## Computed maximum atomic spin moment, defect formation energy and density of states near the Fermi level, point defects in crystals that contain vanadium

This table holds the maximum atomic spin moment, defect formation energy and density of states near the Fermi level of 7 point defects in crystals that contain vanadium, calculated with PBE+D3(BJ) in GPAW.

```
crystal   crystal structure                                      defect  max. spin moment of an atom (μB)  defect formation energy (eV)  DOS within 0.4 eV of the Fermi level (states/eV per atom)
VMoS4                 P-6m2            V interstitial, cell of 25 atoms                             1.187                        -0.385                                                        0.4
VBiP2Br2                 Pm   P vacancy (next to 2 V), cell of 23 atoms                             0.890                         0.378                                                        0.5
VTeSe                 P-6m2         Te-on-Se antisite, cell of 24 atoms                             0.827                         0.559                                                        0.6
VWSe4                 P-6m2  Se vacancy (next to 3 W), cell of 23 atoms                             0.826                         3.270                                                        0.3
VWS4                  P-6m2           S-on-W antisite, cell of 24 atoms                             0.666                         5.693                                                        0.4
VCrS4                 P-6m2          Cr-on-V antisite, cell of 24 atoms                             0.241                         0.466                                                        0.4
VMoSe2S2               P3m1                 V vacancy, cell of 23 atoms                             0.216                         4.255                                                        0.3
```

Sorting by defect formation energy roughly reverses the order by maximum atomic spin moment, since higher defect formation energies tend to come with smaller maximum atomic spin moments. I note the Se vacancy in VWSe4 against the Cr-on-V antisite in VCrS4 as an exception: the defect formation energy is 3.270 eV vs. 0.466 eV, so the defect formation energy of the Se vacancy in VWSe4 is higher, while its maximum atomic spin moment, 0.826 μB, is larger than the 0.241 μB I get for the Cr-on-V antisite in VCrS4. I get the largest maximum atomic spin moment for the V interstitial in VMoS4, at 1.187 μB, and the smallest maximum atomic spin moment for the V vacancy in VMoSe2S2, at 0.216 μB. Neutral defects only. The pure elements are the reservoir for the atoms exchanged.